## Summary of density, volume per atom and formation energy in crystals of two elements

The table lists density, volume per atom and formation energy for 8 crystals of two elements, calculated with MACE-MPA-0 in MACE. The column of mean atomic mass needs no calculation, since the formula fixes it.

\begin{tabular}{lrrrr}
\hline
crystal & density (g/cm³) & volume per atom (Å³) & formation energy (eV/atom) & mean atomic mass (u) \\
\hline
Al2Cu (I4\_1/amd) & 4.3 & 15.086 & -0.1145 & 39 \\
Re7W3 (P3m1) & 19.9 & 15.474 & 0.1503 & 185 \\
WP (wurtzite) & 11.2 & 15.948 & 0.0387 & 107 \\
RhSn (P2\_13) & 10.6 & 17.410 & -0.4796 & 111 \\
Zr5Si3 (P6\_3/mcm) & 5.9 & 19.043 & -0.8058 & 68 \\
GaSe (NiAs type) & 5.6 & 21.930 & -0.3503 & 74 \\
In3Pd (Immm) & 8.0 & 23.401 & -0.2493 & 113 \\
Na3N (ReO3 type) & 1.3 & 26.898 & 0.1944 & 21 \\
\hline
\end{tabular}

Na3N shows the highest formation energy here (0.1944 eV/atom), while Zr5Si3 shows the lowest (−0.8058 eV/atom). Sorting by the formation energy gives no clear trend in the mean atomic mass.